Below, the distance to the site's neighbours, change in volume per atom and substitution energy of 10 carbon-doped crystals are shown. These values were obtained from MACE-MPA-0 calculations in MACE.

```
crystal     crystal structure                     defect  mean distance to neighbours (Å)  change in volume (%)  substitution energy (eV)
B2PN                    P-4m2  C-doped, cell of 32 atoms                            1.662                  -2.8                      -0.1
Al6P5N                   P31m  C-doped, cell of 36 atoms                            1.986                  -2.9                       1.4
In2PN                    P3m1  C-doped, cell of 36 atoms                            2.253                   0.1                       1.5
Al2GaBP3N                Amm2  C-doped, cell of 32 atoms                            1.967                   0.4                       2.0
TaNb2N3                    Cm  C-doped, cell of 36 atoms                            2.241                   0.3                       2.0
Si5GeN8                  R-3m  C-doped, cell of 28 atoms                            1.886                   1.0                       2.7
Sc3Ga2InN6                 Cm  C-doped, cell of 24 atoms                            2.235                   1.6                       2.8
Sc2InN3                  Immm  C-doped, cell of 30 atoms                            2.293                   0.9                       2.9
GaAlN2                  P-4m2  C-doped, cell of 32 atoms                            1.944                   0.6                       3.1
Mg4HfN4                 P-43m  C-doped, cell of 36 atoms                            2.173                   0.8                       3.2
```

Between distance to the site's neighbours and substitution energy, no clear connection appears in this table.

All defects are taken as neutral, and their energies refer to atoms exchanged with the pure elements.